All 7 crystals of space group I4/mcm that contain thallium in the table were run with r2SCAN in the unnamed code, and the columns give density, band gap and lattice parameter a.

| crystal | density (g/cm³) | band gap (eV) | a (Å) |
|---|---|---|---|
| Tl2Pt | 14.803 | 0.0 | 6.94 |
| Th2Tl | 11.845 | 0.0 | 7.79 |
| TlS | 7.337 | 0.8 | 7.88 |
| InTlS2 | 6.087 | 1.2 | 7.90 |
| TlSe | 8.009 | 0.4 | 8.15 |
| InTlSe2 | 6.866 | 1.0 | 8.18 |
| InTlTe2 | 6.994 | 0.9 | 8.66 |

Crystals with a larger lattice parameter a mostly have a lower density, though not in every case. Against the tendency, InTlTe2 and InTlS2 stand the other way round in density: InTlTe2 has the larger lattice parameter a (8.66 Å vs. 7.90 Å), but a density of 6.994 g/cm³, which is higher than 6.087 g/cm³.